## Results for point defects in crystals that contain nitrogen: gap between filled and empty levels and maximum atomic spin moment

The table gives gap between filled and empty levels and maximum atomic spin moment for 15 point defects in crystals that contain nitrogen, calculated with r2SCAN+rVV10 in VASP 6.6.1. Before these calculations, each structure was relaxed using r2SCAN.

| crystal | crystal structure | defect | gap between filled and empty levels (eV) | max. spin moment of an atom (μB) |
|---|---|---|---|---|
| Zr3Si3N8 | R3 | Ge-doped, cell of 28 atoms | 0.272 | 0.109 |
| ScAlN2 | R-3m | Hg-doped, cell of 32 atoms | 0.000 | 0.141 |
| Si5GeN8 | Pm | 20% Ga | 0.000 | 0.408 |
| Si3Sn3N8 | C2 | Al-doped, cell of 28 atoms | 0.000 | 0.126 |
| Li14P2N6O3 | P-3 | Li vacancy (9-fold site), cell of 24 atoms | 0.000 | 0.155 |
| Si3Ge2SnN8 | Pm | Al-doped, cell of 28 atoms | 0.000 | 0.240 |
| Si3GeSn2N8 | Pm | H interstitial, cell of 29 atoms | 0.268 | 0.164 |
| SiGe2Sn3N8 | Pm | 16.7% V | 0.154 | 0.953 |
| BaSi6N8O | Imm2 | V-doped, cell of 32 atoms | 0.996 | 0.955 |
| Al3InN4 | Pm | 6.25% C | 0.867 | 0.313 |
| AlGaB2N4 | Amm2 | N vacancy (next to 2 Al and 2 B), cell of 31 atoms | 0.964 | 0.170 |
| SiGeN2O | Cm | Sb-doped, cell of 35 atoms | 0.914 | 0.233 |
| AlIn2N3 | P3m1 | Hg-doped, cell of 24 atoms | 0.000 | 0.384 |
| Li2MnN2 | P-3m1 | 6.25% C | 0.171 | 2.969 |
| Si3N4 | P6_3/m | Nb-doped, cell of 42 atoms | 0.866 | 0.684 |

No clear pattern links the maximum atomic spin moment to the gap between filled and empty levels among these crystals. Li2MnN2 with 6.25% C has the largest maximum atomic spin moment in the table, at 2.969 μB, and Ge-doped Zr3Si3N8 the smallest, at 0.109 μB.